## Crystals that contain sulfur compared by formation energy, mean nearest-neighbour distance, minimum direct gap and effective hole mass

For 6 crystals that contain sulfur, the formation energy, mean nearest-neighbour distance, minimum direct gap and effective hole mass below were calculated with PBE+D3(BJ) in VASP 6.6.1.

```
crystal,formation energy (eV/atom),mean nearest-neighbour distance (Å),minimum direct gap (eV),hole mass (mₑ)
Hf3SeS5 (P3m1),-1.64,2.5502,1.3,0.302
Al4Se3S3 (P2/m),-0.95,2.3990,0.6,0.573
HfSn3S8 (C2/m),-0.79,2.5645,0.9,0.547
Mo2TeS3 (P3m1),-0.78,2.4581,1.0,0.915
Al6Te2Se3S (Cm),-0.55,2.4589,1.2,0.430
Sb2SeSI2 (P2_1/m),-0.51,2.7648,1.4,1.219
```

As a tendency, the minimum direct gap is larger where the mean nearest-neighbour distance is larger. HfSn3S8 and Al6Te2Se3S go against it. Although the mean nearest-neighbour distance of HfSn3S8 (2.5645 Å) is larger than that of Al6Te2Se3S (2.4589 Å), its minimum direct gap (0.9 eV) is smaller than the 1.2 eV of Al6Te2Se3S. Hf3SeS5 and HfSn3S8 nearly match in mean nearest-neighbour distance (2.5502 Å, 2.5645 Å). In minimum direct gap they clearly do not (1.3 eV, 0.9 eV).